# Table of band gaps for crystals of space group P4/mmm that contain oxygen

We calculate the band gaps of 10 crystals of space group P4/mmm that contain oxygen. We use AM05 and run the calculations in VASP. The table below shows the results. No calculation gives the mean atomic mass. We take it from the formula.

| crystal | mean atomic mass (u) | band gap (eV) |
|---|---|---|
| SrHf2SnO6 | 65.93 | 2.69 |
| Ca2ZrTiO6 | 31.52 | 2.36 |
| Ba2SnPbO6 | 69.66 | 0.00 |
| HfPbSO2 | 89.95 | 1.37 |
| KScRu2O6 | 38.22 | 0.00 |
| Ba2ZrTaO6 | 64.28 | 0.00 |
| HfGeSO2 | 63.04 | 0.56 |
| TiNbPb2O6 | 65.12 | 0.00 |
| Ba2TiTaO6 | 59.95 | 0.00 |
| HfSnSO2 | 72.25 | 0.66 |

Follow one element down its group: HfGeSO2 0.56 eV, HfSnSO2 0.66 eV, HfPbSO2 1.37 eV. The band gap rises at each step. The mean atomic mass neither rises nor falls in any clear way with the band gap here. The 3 crystals that contain barium have a mean band gap of 0.00 eV. The others have a mean of 1.09 eV.